**Table of lattice parameter a and density: crystals of the WC type**

For this table we calculated the lattice parameter a and density of 12 crystals of the WC type, using MACE-MPA-0 as implemented in MACE. The mean atomic mass column needs no calculation of its own, since the formula fixes it.

| crystal | mean atomic mass (u) | a (Å) | density (g/cm³) |
|---|---|---|---|
| TiTe | 87.7 | 3.623 | 6.9 |
| NbAs | 83.9 | 3.447 | 7.9 |
| GaSb | 95.7 | 3.336 | 6.7 |
| TiS | 40.0 | 3.256 | 4.4 |
| InCu | 89.2 | 3.246 | 8.0 |
| InN | 64.4 | 3.210 | 8.1 |
| TaCo | 119.9 | 2.860 | 13.6 |
| RuW | 142.5 | 2.806 | 15.6 |
| IrRu | 146.6 | 2.733 | 17.3 |
| NiPt | 126.9 | 2.716 | 15.5 |
| CuMo | 79.7 | 2.667 | 9.4 |
| ZnCo | 62.2 | 2.596 | 8.4 |

Crystals with a larger lattice parameter a tend to have a lower density, though not in every case. An example that goes the other way: the lattice parameter a of RuW (2.806 Å) is larger than that of ZnCo (2.596 Å), and still RuW has a higher density, 15.6 g/cm³ compared with 8.4 g/cm³. TiTe and TiS form another exception. The lattice parameter a of TiTe is 3.623 Å and that of TiS is 3.256 Å, so TiTe has the larger lattice parameter a of the two. Its density, however, is higher: 6.9 g/cm³ for TiTe against 4.4 g/cm³ for TiS. The lattice parameter a spans from 2.596 Å for ZnCo up to 3.623 Å for TiTe.